The volume per atom and density shown for these 8 crystals that contain tungsten are calculated values, obtained with PBE in the unnamed plane-wave code. Unlike the other columns, the mean atomic mass comes straight from the formula rather than from the calculations.

```
crystal              volume per atom (Å³)  mean atomic mass (u)  density (g/cm³)
W2Se (antifluorite)                  17.7                 148.9            14.00
WC2 (P6/mmm)                          9.0                  69.3            12.82
SrW2 (cubic Laves)                   21.6                 151.8            11.68
W3Si2 (Pm-3m)                        17.8                 121.5            11.32
Cr3W (Cu3Au type)                    13.1                  85.0            10.76
Zr2W (P-6m2)                         20.3                 122.1             9.99
TiWN (P-6m2)                         13.9                  81.9             9.81
WSe2 (P4/mmm)                        23.3                 113.9             8.13
```

Across the table, volumes per atom run from 9.0 Å³ for WC2 to 23.3 Å³ for WSe2. Crystals with a higher mean atomic mass tend to have a larger volume per atom as well. The rule does not hold for every pair. W2Se has a higher mean atomic mass than WSe2 (148.9 u against 113.9 u), yet a smaller volume per atom (17.7 Å³ against 23.3 Å³).